**Mean nearest-neighbour distance, formation energy and density across a set of crystals that contain tantalum**

Calculated with PBE in CP2K 2026.2, the mean nearest-neighbour distance, formation energy and density of 13 crystals that contain tantalum are collected in the table below. Unlike the other columns, the mean atomic mass comes from the formula rather than from the calculations.

```
crystal        structure  mean nearest-neighbour distance (Å)  mean atomic mass (u)  formation energy (eV/atom)  density (g/cm³)
TaCr5N6             C2/m                                2.027                  43.7                       −0.62             8.42
Ta2NbCN2              Pm                                2.092                  82.5                       −0.96            11.65
TaNb2CN2              Pm                                2.108                  67.8                       −0.91             9.55
Li2Ta3NbIn2N8       C222                                2.151                  62.0                       −0.62             9.41
Ta4VC5              C2/m                                2.165                  83.5                       −0.66            12.92
Ta5AlC6             Pmmm                                2.202                  83.6                       −0.58            12.76
TaNb5N6             C2/m                                2.224                  60.8                       −1.08             9.26
Ba2TaBiO6          Fm-3m                                2.246                  76.1                       −2.56             7.68
TaP            NiAs type                                2.536                 106.0                       −0.92            11.15
Ta4Si3               R3m                                2.542                 115.4                        0.06            11.03
Ti2Ta2Si3Ge         Pmmm                                2.591                  76.8                       −0.36             8.19
TaSiGe              Fdd2                                2.596                  93.9                       −0.28             9.97
Ta3As5              Pmmm                                2.740                 114.7                       −0.07            11.03
```

Of all entries, Ta3As5 shows the largest mean nearest-neighbour distance and TaCr5N6 the smallest, with 2.740 Å and 2.027 Å respectively. Crystals with a higher mean atomic mass mostly have a larger mean nearest-neighbour distance as well. An exception is Ta2NbCN2 against TaNb5N6: Ta2NbCN2 has the higher mean atomic mass of the two (82.5 u against 60.8 u), yet its mean nearest-neighbour distance of 2.092 Å is smaller than that of TaNb5N6 (2.224 Å).